Crystals of space group R32: lattice parameter a, band gap and formation energy

Using VASP with LAK, we calculated the lattice parameter a, band gap and formation energy of 19 crystals of space group R32. The table summarises these values.

```
crystal    a (Å)  band gap (eV)  formation energy (eV/atom)
LuYAl2O6    5.27           5.99                      -3.606
LaLuAl2O6   5.34           5.56                      -3.589
LaYAl2O6    5.35           5.16                      -3.634
LaScAl2O6   5.29           4.26                      -3.523
SrZrAl2O6   5.29           3.97                      -3.322
BaZrAl2O6   5.38           3.53                      -3.175
ZrAl2PbO6   5.33           2.59                      -2.834
SrSc2TiO6   5.61           2.33                      -3.400
SrTiGa2O6   5.40           2.12                      -2.500
SrTiAl2O6   5.22           2.04                      -3.096
SrTiBi2O6   6.09           0.99                      -2.096
Mg5Pb       5.59           0.00                       0.031
Ta3C2N      5.26           0.00                      -0.575
VMo2N3      4.94           0.00                      -0.664
Ta3CN2      5.19           0.00                      -0.925
Ta2VN3      5.04           0.00                      -1.245
TaV2N3      4.92           0.00                      -1.250
Mg5Au       5.32           0.00                      -0.178
VW2N3       4.92           0.00                      -0.558
```

For the formation energy, the two extremes are Mg5Pb, at 0.031 eV/atom, and LaYAl2O6, at -3.634 eV/atom. Crystals with a higher formation energy mostly have a smaller band gap, although this is a tendency rather than a strict rule.

An exception appears with BaZrAl2O6 and SrSc2TiO6. The band gap of BaZrAl2O6 is larger (3.53 eV, against 2.33 eV for SrSc2TiO6), even though BaZrAl2O6 has the higher formation energy (-3.175 eV/atom, against -3.400 eV/atom). The mean formation energy is -3.161 eV/atom among the 11 crystals that contain oxygen and -0.670 eV/atom among the rest.